This table lists the mean nearest-neighbour distance and surface energy of 10 films with (001) faces. All values were calculated with CHGNet 0.3.0 in the chgnet package.

```
crystal        crystal structure    film  mean nearest-neighbour distance (Å)  surface energy (J/m²)
InN(001)               rock salt  11.6 Å                                2.276                   0.19
NiSi(001)                  P2_13   6.8 Å                                2.297                   0.63
Ta3SiGe5(001)                 C2  13.5 Å                                2.641                   0.74
Ti(001)                      fcc   6.1 Å                                2.773                   0.79
TaSi2(001)                I4/mmm   4.1 Å                                2.652                   0.82
ZrPt(001)                   Cmcm  12.8 Å                                2.745                   1.05
FeNi(001)                   P2/m  14.4 Å                                2.486                   1.09
FeSi(001)                  P2_13   4.4 Å                                2.274                   1.10
Cu(001)                      fcc   3.6 Å                                2.518                   1.12
Ni(001)                      fcc   3.5 Å                                2.417                   2.13
```

The surface energy and the mean nearest-neighbour distance do not follow each other in any clear way here. The mean nearest-neighbour distance ranges from 2.274 Å for FeSi(001) to 2.773 Å for Ti(001).